**Project table of films that contain tellurium with surface energy and mean nearest-neighbour distance**

This table holds the surface energy and mean nearest-neighbour distance for 16 films that contain tellurium. None of it is measured: the numbers were computed with MACE-MPA-0, using MACE.

| crystal | crystal structure | film | surface energy (J/m²) | mean nearest-neighbour distance (Å) |
|---|---|---|---|---|
| Hg2TeS(11-20) | R3m | 4.4 Å | 0.05 | 2.610 |
| Cd3TeS2(11-20) | P-3m1 | 4.0 Å | 0.06 | 2.531 |
| CdHg2Te2Se(11-20) | P3m1 | 9.2 Å | 0.11 | 2.743 |
| MnFeTe2(11-20) | P-3m1 | 4.1 Å | 0.14 | 2.688 |
| Zn3Cd2Te3Se2(11-20) | R3m | 6.6 Å | 0.20 | 2.581 |
| ZnTe(110) | zinc blende | 13.1 Å | 0.20 | 2.648 |
| BaTeO3(001) | P2_1/m | 20.3 Å | 0.20 | 2.075 |
| GeSnTeSe(11-20) | R3m | 8.4 Å | 0.22 | 2.723 |
| ScCuTe2(11-20) | P3m1 | 4.2 Å | 0.26 | 2.668 |
| Pb6Te5Se(10-10) | P-3m1 | 7.8 Å | 0.28 | 3.027 |
| Na2Te(010) | Pnma | 9.6 Å | 0.32 | 3.046 |
| MnNiTe2(10-10) | P-3m1 | 3.5 Å | 0.34 | 2.690 |
| Bi2TeO2(101) | I4/mmm | 11.4 Å | 0.41 | 2.430 |
| Pb4TeS3(100) | C2/m | 7.1 Å | 0.46 | 2.797 |
| FeTe2(010) | Pnnm | 15.6 Å | 0.54 | 2.497 |
| FeTeS(100) | Pmn2_1 | 9.0 Å | 0.54 | 2.287 |

We see no clear connection between the mean nearest-neighbour distance and the surface energy in these crystals. The mean surface energy is 0.12 J/m² among the 3 crystals that contain cadmium and 0.30 J/m² among the rest. For MnFeTe2(11-20) the mean nearest-neighbour distance is 2.688 Å and the surface energy is 0.14 J/m². For MnNiTe2(10-10) the mean nearest-neighbour distance is almost the same, 2.690 Å, but the surface energy is 0.34 J/m².